Data set of sulfur vacancies: defect formation energy and density of states near the Fermi level

Here you will find 14 sulfur vacancies, each with its defect formation energy and density of states near the Fermi level. None of these values are measured. They come from PBE+D3(BJ) calculations run in GPAW 26.7.0.

\begin{tabular}{lrrrr}
\hline
crystal & crystal structure & defect & defect formation energy (eV) & DOS within 0.4 eV of the Fermi level (states/eV per atom) \\
\hline
TaMoTeS3 & P3m1 & S vacancy (site 1 of 3), cell of 23 atoms & 3.550 & 0.597 \\
TaNbPdS6 & Cm & S vacancy (site 2 of 6), cell of 26 atoms & 2.772 & 0.276 \\
TaSeS & P6\_3mc & S vacancy, cell of 23 atoms & 3.265 & 0.498 \\
TiMoTeS3 & P3m1 & S vacancy (site 1 of 3), cell of 23 atoms & 1.820 & 0.309 \\
TiMoS4 & P-6m2 & S vacancy (next to 3 Mo), cell of 23 atoms & 3.526 & 0.324 \\
NbW3SeS7 & P3m1 & S vacancy (site 4 of 7), cell of 35 atoms & 2.938 & 0.194 \\
Sn2TeSe2S & P3m1 & S vacancy, cell of 23 atoms & 0.985 & 0.238 \\
NbWS4 & P-6m2 & S vacancy (next to 3 W), cell of 23 atoms & 3.820 & 0.421 \\
Nb2W2Se3S5 & P3m1 & S vacancy (site 5 of 5), cell of 35 atoms & 3.876 & 0.408 \\
HfTaSeS3 & P3m1 & S vacancy (site 1 of 3), cell of 23 atoms & 3.906 & 0.347 \\
Pt2Se3S & P3m1 & S vacancy, cell of 23 atoms & 2.044 & 0.312 \\
VWS4 & Amm2 & S vacancy (next to 3 V), −3\% biaxial strain in the (10-10) plane, cell of 23 atoms & 2.092 & 0.246 \\
PtSeS & C2/m & S vacancy, cell of 35 atoms & 2.333 & 0.259 \\
TaMoSeS3 & P3m1 & S vacancy (site 2 of 3), cell of 23 atoms & 3.557 & 0.424 \\
\hline
\end{tabular}

Across the table, a higher defect formation energy tends to go with a higher density of states near the Fermi level. The S vacancy in NbW3SeS7 and the S vacancy in TiMoTeS3 go against this tendency. The S vacancy in NbW3SeS7 has the higher defect formation energy of the two (2.938 eV against 1.820 eV), yet its density of states near the Fermi level (0.194 states/eV per atom) is lower than that of the S vacancy in TiMoTeS3 (0.309 states/eV per atom). A nearly equal defect formation energy does not mean a similar density of states near the Fermi level. The S vacancy in TaMoTeS3 has 3.550 eV and 0.597 states/eV per atom, the S vacancy in TiMoS4 has 3.526 eV and 0.324 states/eV per atom. The defect formation energy ranges from 0.985 eV for the S vacancy in Sn2TeSe2S to 3.906 eV for the S vacancy in HfTaSeS3.

All defects are neutral, and their energies refer to atoms exchanged with the pure elements.